The density of states near the Fermi level, work function and surface energy of films that contain titanium

Calculations with r2SCAN in VASP yield the density of states near the Fermi level, work function and surface energy of the 14 films that contain titanium in the table.

```
crystal          crystal structure    film  DOS within 0.2 eV of the Fermi level (states/eV per atom)  work function (eV)  surface energy (J/m²)
HfTi3N2(010)                  Amm2   6.9 Å                                                        0.7               3.599                  2.354
ZrTiC2(11-20)                 R-3m   6.4 Å                                                        0.2               3.327                  3.278
TiRu2Si(110)               Heusler  10.5 Å                                                        0.4               4.325                  2.697
ZrTiN2(110)                 P4/mmm  11.0 Å                                                        0.4               2.316                  1.449
HfTi2CN2(010)                 Immm   4.4 Å                                                        0.5               2.496                  1.681
TiGe2(010)                    Fddd  10.7 Å                                                        0.5               4.675                  1.328
TiSiGe(001)                   P2/c   6.3 Å                                                        0.4               4.719                  1.563
TiMo3N2(010)                  Imm2   8.4 Å                                                        0.5               3.862                  2.003
TiNbSi2Ge2(100)                 C2   6.4 Å                                                        0.5               4.266                  1.802
TiMoN2(10-10)                P-3m1   7.4 Å                                                        0.6               4.285                  2.184
TiAl2Co(11-20)                 R3m   4.3 Å                                                        0.9               3.911                  1.535
Ti3MoSi2C6(100)                 C2   4.8 Å                                                        0.3               4.250                  1.642
Ti4Al5Ag(110)               P4/mmm   8.0 Å                                                        0.8               4.217                  1.685
TiNbB2(010)                   Amm2   8.2 Å                                                        0.7               3.929                  3.701
```

The surface energy of TiNbB2(010), 3.701 J/m², is the highest in the table, and that of TiGe2(010), 1.328 J/m², is the lowest. The surface energy does not follow the work function in any clear way here. Although the work function of TiRu2Si(110) (4.325 eV) is close to that of Ti3MoSi2C6(100) (4.250 eV), their surface energy differs clearly: 2.697 J/m² against 1.642 J/m².